### Point defects in crystals that contain indium: gap between filled and empty levels and maximum atomic spin moment

For this part of the report, 10 point defects in crystals that contain indium were calculated with r2SCAN+D4 in the unnamed plane-wave code, and their gap between filled and empty levels and maximum atomic spin moment are given in the table. All crystals had first been relaxed with r2SCAN, and these structures were then used for the calculations.

```
crystal      crystal structure                                                     defect  gap between filled and empty levels (eV)  max. spin moment of an atom (μB)
InAlN2                   I-42d                               In vacancy, cell of 31 atoms                                     0.000                             0.182
InGaZnO4                   R3m                                 Hg-doped, cell of 28 atoms                                     0.000                             0.178
Al2Ga4InP7                 R3m                  P vacancy (site 1 of 7), cell of 41 atoms                                     0.000                             0.098
Ga2In4As3P3                 Cm  P-on-Ga antisite (next to 1 As and 3 P), cell of 36 atoms                                     0.109                             0.000
GaInS2                       –                        In vacancy, sheet, cell of 35 atoms                                     0.139                             0.225
Al2Ga3InN6                  Cm                                  C-doped, cell of 36 atoms                                     0.177                             0.348
Al2GaInO6                   R3                               Ga vacancy, cell of 39 atoms                                     0.198                             0.582
Al2InN3                     Cm                    far pair of C dopants, cell of 36 atoms                                     0.365                             0.391
Li2In2SeS3                  C2                                                    16.7% P                                     0.593                             0.445
Mg2InAgS4                I-42m                                                      5% Bi                                     0.731                             0.308
```

- The mean gap between filled and empty levels was 0.488 eV for the 3 crystals that contain sulfur and 0.121 eV for the remaining ones.
- Crystals with a larger gap between filled and empty levels tended to have a larger maximum atomic spin moment as well.
- The trend was broken by Mg2InAgS4 with 5% Bi and the Ga vacancy in Al2GaInO6: although the gap between filled and empty levels of Mg2InAgS4 with 5% Bi (0.731 eV) was larger than that of the Ga vacancy in Al2GaInO6 (0.198 eV), its maximum atomic spin moment (0.308 μB) was smaller than that of the Ga vacancy in Al2GaInO6 (0.582 μB).
- The P-on-Ga antisite in Ga2In4As3P3 and the In vacancy in InAlN2 likewise went against the tendency. In our results the P-on-Ga antisite in Ga2In4As3P3 showed the larger gap between filled and empty levels (0.109 eV versus 0.000 eV) together with a smaller maximum atomic spin moment (0.000 μB versus 0.182 μB).